A comparison of densities of states near the Fermi level across crystals of four elements

The following table lists 14 crystals of four elements together with their densities of states near the Fermi level, values that were obtained from PBEsol calculations carried out in VASP. Structural relaxation had been performed earlier with PBE, and the resulting crystal structures were used as they were. Unlike the other columns, the mean atomic mass is not calculated but simply follows from the formula of each crystal.

| crystal | mean atomic mass (u) | DOS within 0.2 eV of the Fermi level (states/eV per atom) |
|---|---|---|
| SrVZnO4 (I4mm) | 38 | 0.496 |
| CoNiRuSi6 (P3m1) | 43 | 0.375 |
| ZrHfTi2N4 (R-3m) | 53 | 0.383 |
| CoNiSiGe (P2_1) | 55 | 0.469 |
| NiPdRu2Si4 (Pm) | 60 | 0.329 |
| Al2GePbC (P3m1) | 69 | 0.237 |
| NiPd2PtSi4 (Pm) | 72 | 0.303 |
| HfFeCo3Ni3 (P4mm) | 73 | 0.842 |
| Nb2BiAsS4 (P-3m1) | 75 | 0.295 |
| MgHf2IN3 (P4/mmm) | 79 | 0.225 |
| NbPb2BiO6 (P4/mmm) | 81 | 0.199 |
| Ag2As2Te3S3 (Cm) | 84 | 0.355 |
| RbRuMoAs2 (I-4m2) | 86 | 0.608 |
| ZrZn2AuPd4 (R-3m) | 106 | 0.556 |

Within this set, HfFeCo3Ni3 has the highest density of states near the Fermi level, at 0.842 states/eV per atom, whereas NbPb2BiO6 has the lowest density of states near the Fermi level, at 0.199 states/eV per atom. In this table, the mean atomic mass and the density of states near the Fermi level do not appear to be related in any clear way. The 3 crystals that contain cobalt have a mean density of states near the Fermi level of 0.562 states/eV per atom, while the remaining ones have a mean of 0.362 states/eV per atom. Although the mean atomic mass of NiPd2PtSi4 (72 u) is almost identical to that of HfFeCo3Ni3 (73 u), the two differ markedly in density of states near the Fermi level, with 0.303 states/eV per atom against 0.842 states/eV per atom. The calculations do not indicate whether every crystal listed here can be made, and some of them are so far known only on paper.